Lattice parameter b and density of 11 crystals of space group P-1 that contain sulfur, from MACE-MPA-0+D3(BJ) calculations in MACE.

```
crystal       b (Å)  density (g/cm³)
Re3S4Cl      6.4165              7.5
P2H2C9S2Cl2  8.6914              1.9
HgSbS3       6.5901              5.5
H5C9SClO     8.8650              1.6
As2S3        8.5928              3.4
Sn2SeS3      6.9200              5.0
NaLiY2S4     7.7417              3.4
Sn3Se2S4     6.4154              5.1
Hf4TiSnS12   6.7521              5.5
MnReS4       6.3625              5.8
In2SeS       5.9895              5.7
```

Where lattice parameter b is larger, density is mostly lower. For Re3S4Cl the lattice parameter b is larger than for In2SeS (6.4165 Å, 5.9895 Å), but the density is higher (7.5 g/cm³, 5.7 g/cm³). Crystals that contain chlorine (3 of them) average 7.9910 Å in lattice parameter b, against 6.9205 Å for the others.